### Computed formation energy, density and mean nearest-neighbour distance for crystals that contain tungsten

We calculated the formation energy, density and mean nearest-neighbour distance of 10 crystals that contain tungsten with r2SCAN in VASP and list the results below. The mean atomic mass is independent of the calculations, being determined by the formula.

| crystal | structure | formation energy (eV/atom) | mean atomic mass (u) | density (g/cm³) | mean nearest-neighbour distance (Å) |
|---|---|---|---|---|---|
| In3W | Fm-3m | 0.9337 | 132.07 | 10.431 | 3.0115 |
| AuW3 | Fm-3m | 0.6001 | 187.12 | 18.997 | 2.7697 |
| TaW | Cmme | −0.0404 | 182.39 | 17.919 | 2.7408 |
| WMo3 | C2/m | −0.0025 | 117.92 | 12.421 | 2.7335 |
| Ba2ZnWSe6 | Fm-3m | −1.0417 | 99.77 | 6.312 | 2.7324 |
| W2Mo2Si5Ge3 | Amm2 | −0.2093 | 76.49 | 9.053 | 2.6047 |
| W2Mo2Si7Ge | P4mm | −0.3242 | 69.07 | 8.426 | 2.5898 |
| W3MoSi7Ge | Cm | −0.2835 | 76.39 | 9.312 | 2.5868 |
| AgWO3 | cubic perovskite | −1.5930 | 67.94 | 9.511 | 2.1114 |
| WSiO4 | Pnc2 | −2.2206 | 45.99 | 8.223 | 1.7924 |

Crystals with a higher formation energy tend to have a higher density as well. One departure from this trend concerns In3W and TaW. Although the formation energy of In3W is higher (0.9337 eV/atom versus −0.0404 eV/atom), its density is lower (10.431 g/cm³ versus 17.919 g/cm³). Comparing W2Mo2Si5Ge3 with AgWO3 gives a further deviation, since W2Mo2Si5Ge3 combines the higher formation energy (−0.2093 eV/atom, against −1.5930 eV/atom for AgWO3) with the lower density (9.053 g/cm³, against 9.511 g/cm³).